Table of calculated distance to the site's neighbours and change in volume per atom: point defects in crystals that contain carbon

Using VASP with PBEsol, we calculated the distance to the site's neighbours and change in volume per atom of 13 point defects in crystals that contain carbon. The table summarizes the values.

| crystal | crystal structure | defect | mean distance to neighbours (Å) | change in volume (%) |
|---|---|---|---|---|
| CaC2 | C2/c | 6.25% N | 1.1942 | −2.090 |
| Na2CO3 | C2/m | 25% B | 1.3650 | 1.017 |
| Si3SnC4 | Amm2 | B-doped, cell of 32 atoms | 2.0141 | 1.044 |
| Sc8CN3 | R-3m | Ta-doped, cell of 24 atoms | 2.1427 | −1.615 |
| TiTa2C3 | I4/mmm | Mn-doped, cell of 30 atoms | 2.1593 | −0.661 |
| Ta3AlC2 | P6_3/mmc | 25% N | 2.2054 | −0.433 |
| Zr3TaAl2C2 | P3m1 | N-doped, cell of 32 atoms | 2.2458 | −0.774 |
| HfC | rock salt | Zr-doped, cell of 32 atoms | 2.3173 | 0.272 |
| Zr2AlC | P6_3/mmc | B-doped, cell of 32 atoms | 2.3256 | 0.833 |
| Hf2TiCN2 | P3m1 | P-doped, cell of 24 atoms | 2.3854 | 3.832 |
| MgAl2C2 | P-3m1 | 16.7% P | 2.3868 | 9.048 |
| ZrNb3C4 | R-3m | P-doped, cell of 32 atoms | 2.4147 | 2.755 |
| Zr2Hf2CN3 | P3m1 | Bi-doped, cell of 32 atoms | 2.4322 | 2.242 |

Of the crystals in the table, Bi-doped Zr2Hf2CN3 has the largest distance to the site's neighbours, at 2.4322 Å, and CaC2 with 6.25% N has the smallest, at 1.1942 Å. The change in volume per atom and the distance to the site's neighbours mostly move in the same direction. A crystal with a larger change in volume per atom usually also has a larger distance to the site's neighbours. Compare Na2CO3 with 25% B and N-doped Zr3TaAl2C2: the change in volume per atom is larger for Na2CO3 with 25% B (1.017 % as opposed to −0.774 %), yet the distance to the site's neighbours of Na2CO3 with 25% B is smaller, at 1.3650 Å against 2.2458 Å.